### Density and maximum zone-centre phonon frequency without LO shift across a set of crystals that contain sulfur

Here we look at 6 crystals that contain sulfur. For each one, the density and maximum zone-centre phonon frequency without LO shift were computed with SCAN, using VASP, and the results are collected in the table.

```json
[
  {"crystal": "Sn3Se2S", "structure": "P-3m1", "density (g/cm³)": 5.780, "max. phonon at Γ, no LO shift (cm⁻¹)": 180.8},
  {"crystal": "MgS", "structure": "zinc blende", "density (g/cm³)": 2.085, "max. phonon at Γ, no LO shift (cm⁻¹)": 343.4},
  {"crystal": "BaTiS3", "structure": "R3m", "density (g/cm³)": 4.114, "max. phonon at Γ, no LO shift (cm⁻¹)": 326.6},
  {"crystal": "Pb2TeS", "structure": "P4/mmm", "density (g/cm³)": 7.795, "max. phonon at Γ, no LO shift (cm⁻¹)": 89.5},
  {"crystal": "BeS", "structure": "zinc blende", "density (g/cm³)": 2.377, "max. phonon at Γ, no LO shift (cm⁻¹)": 550.7},
  {"crystal": "Ge2SeS", "structure": "Pmm2", "density (g/cm³)": 4.926, "max. phonon at Γ, no LO shift (cm⁻¹)": 233.7}
]
```

Sort the rows by maximum zone-centre phonon frequency without LO shift and the density mostly drops as you go, so a higher maximum zone-centre phonon frequency without LO shift usually means a lower density. BeS and MgS run against this tendency. BeS has the higher maximum zone-centre phonon frequency without LO shift of the two (550.7 cm⁻¹ and 343.4 cm⁻¹), while its density is higher (2.377 g/cm³ and 2.085 g/cm³). The highest density belongs to Pb2TeS (7.795 g/cm³), the lowest to MgS (2.085 g/cm³).